I calculated the maximum atomic spin moment and formation energy for 7 crystals of space group Cmmm that contain tungsten with PBEsol, using the unnamed code, and put the results in the table below. The values for mean atomic mass follow from the formula alone and weren't calculated.

```
crystal    max. spin moment of an atom (μB)  mean atomic mass (u)  formation energy (eV/atom)
Fe4WTeO12                               1.0                 40.38                     -1.4356
VWO4                                    1.0                 49.80                     -2.2191
V3WO8                                   1.1                 38.72                     -2.3558
CoW7                                    1.3                168.23                      0.1207
Ti2VWO8                                 1.4                 38.21                     -2.6581
Zr2VWO8                                 1.7                 45.44                     -2.7474
Hf2VWO8                                 1.7                 59.98                     -2.7755
```

Of all the crystals listed, CoW7 has the highest formation energy and Hf2VWO8 the lowest formation energy: 0.1207 eV/atom and -2.7755 eV/atom, respectively. The maximum atomic spin moment and the formation energy tend to move in opposite directions here. Where the maximum atomic spin moment is larger, the formation energy is usually lower.

A case that breaks the pattern is CoW7. Its maximum atomic spin moment is larger than that of VWO4 (1.3 μB vs. 1.0 μB), and still its formation energy is higher, 0.1207 eV/atom against -2.2191 eV/atom for VWO4. The series Ti2VWO8 -2.6581 eV/atom, Zr2VWO8 -2.7474 eV/atom, Hf2VWO8 -2.7755 eV/atom swaps one element for the next one down its group, and each swap lowers the formation energy.